### Table of surface energy and band gap for films that contain phosphorus

The table lists the surface energy and band gap of 8 films that contain phosphorus, calculated with r2SCAN in VASP.

| crystal | crystal structure | film | surface energy (J/m²) | band gap (eV) |
|---|---|---|---|---|
| NaSnP(11-20) | P6_3mc | 5.9 Å | 0.6 | 1.154 |
| In3AsP2(11-20) | P3m1 | 8.5 Å | 0.6 | 1.457 |
| AlInSbP(11-20) | R3m | 6.5 Å | 0.7 | 0.668 |
| Al3As2P(100) | I-4m2 | 10.0 Å | 0.9 | 1.188 |
| Al2BAsP2(100) | I-4m2 | 5.5 Å | 1.0 | 0.000 |
| AlGeP(11-20) | P3m1 | 7.8 Å | 1.1 | 0.724 |
| LuCoCuP2(100) | I-4m2 | 3.8 Å | 1.2 | 0.000 |
| TaAsP(100) | C2/m | 16.1 Å | 1.7 | 0.000 |

With some exceptions, the crystals with a higher surface energy are those with a smaller band gap. One deviation concerns Al3As2P(100) and NaSnP(11-20): with 0.9 J/m² against 0.6 J/m², Al3As2P(100) has the higher surface energy, yet its band gap, 1.188 eV, is larger than the 1.154 eV of NaSnP(11-20).